Below you find the band gap, electron affinity and ionisation energy for 7 films with (001) faces. The numbers are calculated values. We used AM05 in SIESTA 5.4.2. The crystal structures were relaxed beforehand with a different method, PBE.

| crystal | crystal structure | film | band gap (eV) | electron affinity (eV) | ionisation energy (eV) |
|---|---|---|---|---|---|
| Al4GeO8(001) | C2/m | 7.6 Å | 1.537 | 5.1 | 6.63 |
| Zr3HfO8(001) | Immm | 10.4 Å | 2.580 | 4.2 | 6.79 |
| LuNbO4(001) | P2/c | 10.5 Å | 3.140 | 4.0 | 7.15 |
| TiO2(001) | Pnma | 13.6 Å | 2.390 | 3.8 | 6.19 |
| Si(001) | Cmcm | 19.1 Å, H-capped | 0.490 | 3.8 | 4.27 |
| K2SnTe3(001) | Cmce | 8.8 Å | 1.376 | 3.7 | 5.13 |
| Si2Ge(001) | C2/c | 12.9 Å, H-capped | 0.716 | 3.6 | 4.30 |

The ionisation energy spans a range from 4.27 eV for Si(001) to 7.15 eV for LuNbO4(001). Compare the band gap with the ionisation energy. On the whole, a larger band gap comes with a higher ionisation energy.

TiO2(001) and Al4GeO8(001) break the pattern. TiO2(001) has the larger band gap, at 2.390 eV against 1.537 eV. Its ionisation energy, 6.19 eV, is lower than the 6.63 eV of Al4GeO8(001). Among the crystals that contain oxygen, 4 in all, the mean ionisation energy is 6.69 eV. Among the others it is 4.57 eV.